**Maximum zone-centre phonon frequency without LO shift and Debye temperature for a set of crystals that contain zirconium**

This section reports maximum zone-centre phonon frequency without LO shift and Debye temperature of 11 crystals that contain zirconium, computed with PET-OMAD-S in UPET.

```
crystal	structure	max. phonon at Γ, no LO shift (cm⁻¹)	elastic Debye temperature (K)
ZrTiGe2	P-6m2	298.27	383.2
ZrBeSi	P6_3/mmc	675.00	654.9
ZrB2	P6/mmm	739.56	862.6
Zr3HfSi8	Amm2	438.03	522.0
ZrNbN2	Pmm2	547.76	660.6
ZrTa3Si4	Pmm2	416.55	349.2
CaZrPN	R3m	445.05	505.7
ZrSnSe4	I-4	267.27	99.3
ZrVRe	Imma	324.63	261.9
ZrSi5C6	R3	854.97	829.9
ZrHf5N6	C2/m	567.45	505.1
```

At the upper end of the maximum zone-centre phonon frequency without LO shift range is ZrSi5C6 with 854.97 cm⁻¹. At the lower end is ZrSnSe4 with 267.27 cm⁻¹. Crystals with a higher Debye temperature tend to have a higher maximum zone-centre phonon frequency without LO shift as well, though not in every case. The tendency does not hold for Zr3HfSi8 compared with ZrHf5N6. With a higher Debye temperature (522.0 K, against 505.1 K for ZrHf5N6), Zr3HfSi8 has a lower maximum zone-centre phonon frequency without LO shift, 438.03 cm⁻¹ against 567.45 cm⁻¹.